**Band gap, volume per atom and formation energy of crystals that contain magnesium**

Values of band gap, volume per atom and formation energy for 13 crystals that contain magnesium follow. They were calculated with WC in SIESTA.

```
crystal      structure  band gap (eV)  volume per atom (Å³)  formation energy (eV/atom)
MgSiO3             R32          4.790                 8.840                     −2.7446
Mg2ZnCuO4          R3m          0.000                 9.541                     −1.9097
MgO               R-3m          3.846                 9.642                     −2.8167
Mg2TiSiO6           Cm          2.092                 9.928                     −2.8653
MgSnN2            R-3m          1.619                11.549                     −0.5611
MgNi4Ge          P-6m2          0.000                11.845                     −0.1577
Mg2Zn3Cd3O8         Pm          0.602                13.462                     −1.6300
Mg2ZnAs2          P3m1          0.546                19.982                     −0.4824
MgZn2Cd2S5         R3m          1.639                22.379                     −0.8624
MgCdSi2As4         I-4          1.048                23.991                     −0.2035
Mg3ZnSe4          P3m1          2.001                25.743                     −1.0884
BaCaY2Mg8         P3m1          0.000                27.155                     −0.0826
BaYMg4           P-6m2          0.000                28.256                     −0.0643
```

Mean band gap: 2.643 eV for the 3 crystals that contain silicon, 1.025 eV for the rest. Where the band gap is larger, the formation energy is mostly lower. The trend does not hold for MgCdSi2As4 and Mg2ZnCuO4. MgCdSi2As4 has the larger band gap, 1.048 eV against 0.000 eV, but its formation energy is higher, −0.2035 eV/atom against −1.9097 eV/atom.